## Formation energy and density of states near the Fermi level of crystals that contain tin

The table lists the formation energy and density of states near the Fermi level of 11 crystals that contain tin. All values were calculated with LDA in CP2K.

| crystal | formation energy (eV/atom) | DOS within 0.2 eV of the Fermi level (states/eV per atom) |
|---|---|---|
| SiSn (I-4m2) | 0.3562 | 0.389 |
| Si3Sn3C2 (P3m1) | 0.2964 | 0.325 |
| SnBiSbSe4 (R3m) | -0.1275 | 0.323 |
| TiSnSe2S2 (C2/m) | -0.8015 | 0.299 |
| SiSn3C2 (P3m1) | 0.4947 | 0.298 |
| GeSn3C4 (Pmm2) | 0.7771 | 0.272 |
| SiSnC (Cm) | 0.5617 | 0.252 |
| ZrSnSe4 (P2/m) | -0.7907 | 0.251 |
| CuAg2Sn (Pmn2_1) | 0.0500 | 0.248 |
| Cu2AgSn (Pm) | 0.0652 | 0.237 |
| Ge5Sn (I-4m2) | 0.0385 | 0.023 |

Among these crystals, the density of states near the Fermi level is highest for SiSn (0.389 states/eV per atom). It is lowest for Ge5Sn (0.023 states/eV per atom). In this table, the density of states near the Fermi level and the formation energy show no clear relation. In density of states near the Fermi level, TiSnSe2S2 and SiSn3C2 hardly differ (0.299 states/eV per atom and 0.298 states/eV per atom). In formation energy they differ clearly (-0.8015 eV/atom and 0.4947 eV/atom). The 4 crystals that contain silicon have a mean density of states near the Fermi level of 0.316 states/eV per atom. The remaining crystals have a mean of 0.236 states/eV per atom.